Calculated maximum gap near the Fermi level and distance to the site's neighbours of iodine-doped crystals

The table below lists the maximum gap near the Fermi level and distance to the site's neighbours of 9 iodine-doped crystals, all calculated with PBEsol in GPAW.

| crystal | crystal structure | defect | max. gap near the Fermi level (eV) | mean distance to neighbours (Å) |
|---|---|---|---|---|
| Ba2GeTe2Se2 | P2_1/m | I-doped, cell of 28 atoms | 0.42 | 3.05 |
| CdS | zinc blende | I-doped, cell of 32 atoms | 0.96 | 2.96 |
| Ge2PBr | – | I-doped, sheet, cell of 32 atoms | 1.10 | 2.86 |
| PtSe2 | – | I-doped, sheet, cell of 36 atoms | 1.20 | 2.77 |
| Li2BrCl | Imma | I-doped, cell of 32 atoms | 4.58 | 2.80 |
| HfSe2 | – | I-doped, sheet, cell of 36 atoms | 0.33 | 2.98 |
| HfS2 | – | I-doped, sheet, cell of 36 atoms | 1.08 | 2.99 |
| InS | – | I-doped, sheet, cell of 36 atoms | 1.76 | 2.96 |
| LiGaSe2 | Pna2_1 | I-doped, cell of 32 atoms | 1.82 | 2.80 |

The largest maximum gap near the Fermi level in the table is that of I-doped Li2BrCl, at 4.58 eV. At the other end stands I-doped HfSe2, with 0.33 eV. If we order the crystals by maximum gap near the Fermi level, the distance to the site's neighbours mostly falls along the list. Check I-doped Li2BrCl and I-doped PtSe2 for yourself. I-doped Li2BrCl has the larger maximum gap near the Fermi level (4.58 eV, against 1.20 eV for I-doped PtSe2), yet its distance to the site's neighbours (2.80 Å) is larger than that of I-doped PtSe2 (2.77 Å).